The table lists the band gap and lattice parameter a of 8 crystals with the rock-salt structure that contain oxygen, calculated with PBE in VASP. The mean atomic mass is obtained from the formula alone and is not an outcome of the calculations.

```
crystal  mean atomic mass (u)  band gap (eV)  a (Å)
SrO                        52           3.28   5.20
BaO                        77           2.09   5.61
SnO                        67           0.89   5.11
PbO                       112           0.41   5.26
NiO                        37           0.00   4.22
CuO                        40           0.00   4.25
CdO                        64           0.00   4.78
FeO                        36           0.00   4.31
```

There is a general tendency for the lattice parameter a to be larger where the band gap is larger. Compare SrO (band gap 3.28 eV, lattice parameter a 5.20 Å) with BaO (band gap 2.09 eV, lattice parameter a 5.61 Å). The band gap is larger for SrO, but the lattice parameter a is smaller, contrary to the tendency. PBE usually underestimates band gaps compared with measurement.